**Computed mean nearest-neighbour distance and surface energy of films that contain zinc**

Here 10 films that contain zinc are listed with mean nearest-neighbour distance and surface energy. These values were calculated in SevenNet 0.13.0 with SevenNet-l3i5+D3(BJ).

```
crystal,crystal structure,film,mean nearest-neighbour distance (Å),surface energy (J/m²)
Zn3CdO4(11-20),P3m1,8.4 Å,1.9733,1.0
MgZnO2(010),Cmmm,11.7 Å,1.9339,3.2
ZnGeN2(010),Pna2_1,16.0 Å,1.8863,2.1
ZnCdTe2(11-20),R3m,8.9 Å,2.6629,0.3
Zn4Se3S(11-20),R3m,9.8 Å,2.3771,0.6
NaZnP(100),P4/nmm,10.0 Å,2.5816,0.7
Mg4ZnO5(100),C2/m,17.2 Å,2.0356,3.3
Zn2CdO3(010),Imm2,15.0 Å,1.9949,1.1
MgZnSe2(11-20),R3m,6.1 Å,2.4418,0.7
Zn5TeSe2S2(100),I-4m2,6.1 Å,2.3740,0.6
```

Where the surface energy is higher, the mean nearest-neighbour distance is usually smaller. One exception is NaZnP(100). Its surface energy of 0.7 J/m² exceeds the 0.6 J/m² of Zn4Se3S(11-20). Its mean nearest-neighbour distance, 2.5816 Å, is nevertheless larger than the 2.3771 Å of Zn4Se3S(11-20).